## Computed maximum atomic spin moment and degree of spin polarisation near the Fermi level for crystals that contain manganese

The table below collects the maximum atomic spin moment and degree of spin polarisation near the Fermi level for 6 crystals that contain manganese, computed with PBE in FLEUR MaX-R8.1. Unlike the other columns, the mean atomic mass follows from the formula alone.

| crystal | mean atomic mass (u) | max. spin moment of an atom (μB) | degree of spin polarisation (%) |
|---|---|---|---|
| Mn4Sb3As (P-6m2) | 82.5 | 3.225 | 5 |
| Mn5Al2Ga3 (C2/m) | 53.8 | 2.543 | 33 |
| MnCoNiPt (Pmmm) | 91.9 | 3.219 | 10 |
| MnW (Cmmm) | 119.4 | 1.552 | 39 |
| MnW (R-3m) | 119.4 | 1.632 | 14 |
| Mn4Bi3As (P-6m2) | 115.2 | 3.493 | 10 |

Of all the crystals here, MnW (Cmmm) gives the highest degree of spin polarisation near the Fermi level, 39 %, and Mn4Sb3As the lowest degree of spin polarisation near the Fermi level, 5 %. Most of the time, the crystal with the larger maximum atomic spin moment is the one with the lower degree of spin polarisation near the Fermi level. Take Mn5Al2Ga3 and MnW (R-3m), though. The maximum atomic spin moment of Mn5Al2Ga3 is larger, 2.543 μB to 1.632 μB, but its degree of spin polarisation near the Fermi level, at 33 %, is higher than the 14 % of MnW (R-3m).